For each of 10 crystals of space group Cm, the table gives the minimum direct gap, volume per atom, effective hole mass and effective electron mass as calculated with PBE in the unnamed plane-wave code.

```json
[
  {"crystal": "AlGaIn4N6", "minimum direct gap (eV)": 0.363, "volume per atom (Å³)": 14.267, "hole mass (mₑ)": 0.15, "electron mass (mₑ)": 0.06},
  {"crystal": "AlGa2In3N6", "minimum direct gap (eV)": 0.586, "volume per atom (Å³)": 13.588, "hole mass (mₑ)": 0.24, "electron mass (mₑ)": 0.09},
  {"crystal": "Zn4Te2SeS", "minimum direct gap (eV)": 0.925, "volume per atom (Å³)": 25.443, "hole mass (mₑ)": 0.21, "electron mass (mₑ)": 0.10},
  {"crystal": "YGa2InN4", "minimum direct gap (eV)": 0.803, "volume per atom (Å³)": 12.281, "hole mass (mₑ)": 0.59, "electron mass (mₑ)": 0.10},
  {"crystal": "Al3InSb2P2", "minimum direct gap (eV)": 0.930, "volume per atom (Å³)": 26.537, "hole mass (mₑ)": 0.19, "electron mass (mₑ)": 0.26},
  {"crystal": "ScAl3Ga2N6", "minimum direct gap (eV)": 2.962, "volume per atom (Å³)": 11.639, "hole mass (mₑ)": 1.58, "electron mass (mₑ)": 0.27},
  {"crystal": "Si2SnC3", "minimum direct gap (eV)": 1.343, "volume per atom (Å³)": 12.347, "hole mass (mₑ)": 0.45, "electron mass (mₑ)": 0.32},
  {"crystal": "Na4SiGeO6", "minimum direct gap (eV)": 3.553, "volume per atom (Å³)": 13.863, "hole mass (mₑ)": 3.97, "electron mass (mₑ)": 0.46},
  {"crystal": "Sc2AlGaInN5", "minimum direct gap (eV)": 2.004, "volume per atom (Å³)": 10.992, "hole mass (mₑ)": 0.50, "electron mass (mₑ)": 0.56},
  {"crystal": "MgSnBi2O6", "minimum direct gap (eV)": 3.131, "volume per atom (Å³)": 14.460, "hole mass (mₑ)": 1.60, "electron mass (mₑ)": 0.70}
]
```

There is a general tendency for a larger effective electron mass to be accompanied by a larger minimum direct gap. Si2SnC3 is an exception: its effective electron mass is larger than that of ScAl3Ga2N6 (0.32 mₑ against 0.27 mₑ), yet its minimum direct gap is smaller (1.343 eV against 2.962 eV). At 0.70 mₑ, the effective electron mass of MgSnBi2O6 is the largest in the table. The effective electron mass of AlGaIn4N6, at 0.06 mₑ, is the smallest. Calculations with PBE typically overestimate volumes by a small amount, leading to densities that are slightly too low.